## Table of ionisation energy, band gap and electron affinity for films with (0001) faces

This table covers 12 films with (0001) faces. For each crystal it gives ionisation energy, band gap and electron affinity, as calculated with PBE0@PBE in GPAW 26.7.0. The crystal structures had been relaxed beforehand with PBE.

| crystal | crystal structure | film | ionisation energy (eV) | band gap (eV) | electron affinity (eV) |
|---|---|---|---|---|---|
| Li3Sb(0001) | P6_3/mmc | 12.5 Å | 3.8 | 2.0 | 1.82 |
| SiGe(0001) | R-3m | 12.9 Å, H-capped | 5.3 | 2.2 | 3.03 |
| In2O3(0001) | R-3c | 4.9 Å | 7.2 | 3.3 | 3.93 |
| GaP(0001) | R-3m | 6.4 Å | 5.7 | 3.3 | 2.40 |
| Si3N4(0001) | P6_3/m | 4.4 Å | 7.1 | 3.4 | 3.79 |
| GaInO3(0001) | R-3 | 9.5 Å | 8.0 | 3.9 | 4.06 |
| YIn3O6(0001) | – | 10 Å, Y at the surface | 5.3 | 3.9 | 1.37 |
| Si2SeO3(0001) | – | 7 Å, Se at the surface | 7.6 | 4.3 | 3.31 |
| Si2SO3(0001) | – | 7 Å, S at the surface | 8.4 | 4.8 | 3.51 |
| GeO2(0001) | P3_221 | 7.7 Å | 10.0 | 5.1 | 4.93 |
| La2O3(0001) | P-3m1 | 6.2 Å | 7.1 | 6.1 | 1.00 |
| SiO2(0001) | P3_121 | 9.2 Å | 10.2 | 6.3 | 3.90 |

Of the crystals in the table, SiO2(0001) has the largest band gap, at 6.3 eV. The smallest band gap belongs to Li3Sb(0001), at 2.0 eV. The ionisation energy and the band gap tend to rise together in this table. Compare GaInO3(0001) with La2O3(0001). The ionisation energy of GaInO3(0001) is higher: 8.0 eV against 7.1 eV. The band gap of GaInO3(0001) is smaller: 3.9 eV against 6.1 eV. The ionisation energy hardly separates In2O3(0001) (7.2 eV) from La2O3(0001) (7.1 eV). The band gap does, at 3.3 eV against 6.1 eV. The mean band gap is 4.7 eV for crystals that contain oxygen. There are 8 of them. The remaining crystals average 2.7 eV.